I calculated the minimum direct gap, longitudinal speed of sound and Young's modulus of 15 crystals that contain potassium with PBEsol in VASP. The results are in the table.

```
crystal           structure  minimum direct gap (eV)  longitudinal speed of sound (km/s)  Young's modulus (GPa)
KNa2As              Heusler                     0.53                                3.96                     36
K3AuO                 Pm-3m                     0.54                                3.13                     32
KMnBi                P4/nmm                     0.57                                2.69                     35
K2NiCl4              P4/mmm                     0.66                                3.36                     22
KAgO2                P2_1/c                     0.84                                4.49                     73
KNaTa2O6               Amm2                     2.32                                7.25                    299
K3TeF                 Pm-3m                     2.45                                3.74                     37
Rb2KNb3O9              P3m1                     2.51                                5.59                    104
KGaS2                 I-42d                     2.58                                4.02                     29
KTaO3      cubic perovskite                     2.70                                7.32                    319
CsKHCl                 P4mm                     3.19                                2.84                     16
K3TaO8                I-42m                     3.32                                3.77                     41
CsKCl2                 Cmcm                     4.57                                2.79                     14
KNaGeF6               F-43m                     5.95                                4.47                     48
Rb2KAlF6              Fm-3m                     6.62                                4.38                     51
```

Crystals with a higher Young's modulus mostly have a higher longitudinal speed of sound as well, though not without exceptions. KMnBi and K2NiCl4 go against this. The Young's modulus of KMnBi is higher (35 GPa against 22 GPa), but its longitudinal speed of sound is lower (2.69 km/s against 3.36 km/s). The longitudinal speed of sound is highest for KTaO3 (7.32 km/s) and lowest for KMnBi (2.69 km/s).